Electron affinity, band gap and ionisation energy of films that contain indium

For 6 films that contain indium, the table reports the electron affinity, band gap and ionisation energy. These are calculated values: GPAW 26.7.0 was used with PBEsol+D3 throughout. The geometries were not relaxed with the method used for the values here, but with r2SCAN.

```
crystal,crystal structure,film,electron affinity (eV),band gap (eV),ionisation energy (eV)
Ga2InSbAs2(100),Imm2,6.3 Å,4.50,0.243,4.740
Al2InBP4(11-20),P3m1,5.6 Å,4.76,0.324,5.087
InAlSb2(11-20),R3m,9.0 Å,3.80,0.871,4.674
NaInSe2(11-20),R-3m,9.9 Å,3.97,0.976,4.946
GaInP2(11-20),P3m1,6.0 Å,4.47,1.096,5.565
GaInS3(11-20),R3c,6.4 Å,4.95,1.122,6.068
```

The band gap ranges from 0.243 eV for Ga2InSbAs2(100) to 1.122 eV for GaInS3(11-20). As a general tendency, the ionisation energy is higher where the band gap is larger. Not every pair follows the trend. InAlSb2(11-20), whose band gap is larger than that of Ga2InSbAs2(100) (0.871 eV versus 0.243 eV), has an ionisation energy of 4.674 eV, which is lower than the 4.740 eV found for Ga2InSbAs2(100).